I calculated the formation energy, density and volume per atom of 13 crystals of space group C2 with MACE-MPA-0 in MACE, and the table below lists the results. Unlike the other columns, the mean atomic mass is not computed but read off the formula. Not all of these crystals are known to be makeable. Calculations like these cannot settle that, and some exist only on paper.

```
crystal,formation energy (eV/atom),density (g/cm³),volume per atom (Å³),mean atomic mass (u)
Mg3ZnSi4O12,-2.826,3.222,11.40,22
ZrSi3O8,-2.999,2.303,18.24,25
YAlSi2O7,-3.186,3.799,11.29,26
Ti2SiGeO8,-2.763,2.240,20.04,27
NaLiTaNbO6,-2.679,4.902,13.54,40
LuSc5Ta2O14,-3.471,6.189,12.02,45
SnO2,-1.452,3.010,27.71,50
Nb8AsP7,-0.932,6.810,15.77,65
Ga5Sb3N2,-0.046,5.865,21.01,74
SrAg4PbO4,-0.950,6.913,18.98,79
Ta2NbSi4Ge2,-0.409,8.739,15.04,79
AlGaCu2Te2Se2,-0.435,5.218,25.34,80
Sn9Pb,0.038,7.312,28.97,128
```

I see a tendency for the mean atomic mass to be higher where the density is higher. One exception is Mg3ZnSi4O12: its density is higher than that of Ti2SiGeO8 (3.222 g/cm³ against 2.240 g/cm³), yet its mean atomic mass is lower (22 u against 27 u). Why is Ti2SiGeO8 less dense than Mg3ZnSi4O12 despite the heavier atoms? Its volume per atom is larger: 20.04 Å³ compared with 11.40 Å³. That accounts for it. Mean density: 4.072 g/cm³ over the 8 crystals that contain oxygen, 6.789 g/cm³ over all others. The density of Ta2NbSi4Ge2, 8.739 g/cm³, is the highest density here, while that of Ti2SiGeO8, 2.240 g/cm³, is the lowest density.